The table below lists the calculated defect formation energy and maximum shift of a host atom of 10 oxygen interstitials in crystals that contain boron, obtained with MACE-MPA-0 in MACE 0.3.16.

| crystal | crystal structure | defect | defect formation energy (eV) | max. shift of a host atom (Å) |
|---|---|---|---|---|
| ScBAs2 | Cm | O interstitial, cell of 37 atoms | −3.413 | 1.2 |
| TiB | Pnma | O interstitial, cell of 33 atoms | −2.291 | 0.4 |
| YB2 | P6/mmm | O interstitial, cell of 25 atoms | −1.908 | 0.3 |
| LaB6 | Pm-3m | O interstitial, cell of 29 atoms | −0.494 | 0.3 |
| BAs | I-4m2 | O interstitial, −0.8% biaxial strain in the (001) plane, cell of 33 atoms | −0.478 | 0.6 |
| B3P2N | Imm2 | O interstitial, cell of 31 atoms | −0.333 | 0.5 |
| HfB2 | P6/mmm | O interstitial, cell of 25 atoms | 0.583 | 0.1 |
| ZrTaB4 | P6/mmm | O interstitial, cell of 25 atoms | 0.853 | 0.1 |
| TiB2 | P6/mmm | O interstitial, cell of 25 atoms | 1.782 | 0.1 |
| TaB2 | P6/mmm | O interstitial, cell of 25 atoms | 2.558 | 0.2 |

Looking down the table, the crystals with a larger maximum shift of a host atom mostly show a lower defect formation energy. The O interstitial in B3P2N does not fit this tendency: its maximum shift of a host atom is larger than that of the O interstitial in YB2 (0.5 Å against 0.3 Å), yet its defect formation energy is higher (−0.333 eV against −1.908 eV). At one end of the range sits the O interstitial in TaB2, with a defect formation energy of 2.558 eV. At the other end is the O interstitial in ScBAs2, with −3.413 eV.

All defects considered here are neutral. Their energies are for atoms exchanged with the pure elements.